The table lists the formation energy, density and volume per atom of 7 crystals of space group P4mm, calculated with PBEsol in VASP. Mean atomic mass comes from the formula, not from the calculations.

```
crystal,mean atomic mass (u),formation energy (eV/atom),density (g/cm³),volume per atom (Å³)
HfTaV2Ge2,101.1,-0.5564,10.87,15.44
CsLu2AsC,114.0,-0.3644,5.98,31.66
Nb3Mo3C4,61.5,-0.3387,8.47,12.05
VSiGe,50.6,-0.3553,6.27,13.39
Nb2CuAg,89.3,0.2117,9.19,16.14
MoTeO6,39.9,-1.4105,4.85,13.66
GeSnTeS,87.8,-0.2459,5.56,26.19
```

The volume per atom is largest for CsLu2AsC (31.66 Å³) and smallest for Nb3Mo3C4 (12.05 Å³). Where the volume per atom is larger, the mean atomic mass is mostly higher as well. Compare MoTeO6 and Nb3Mo3C4: the volume per atom is 13.66 Å³ against 12.05 Å³, the mean atomic mass 39.9 u against 61.5 u, so MoTeO6 combines a larger volume per atom with a mean atomic mass that is lower. Likewise, GeSnTeS has a larger volume per atom than HfTaV2Ge2 (26.19 Å³ against 15.44 Å³), while its mean atomic mass is lower: 87.8 u against 101.1 u.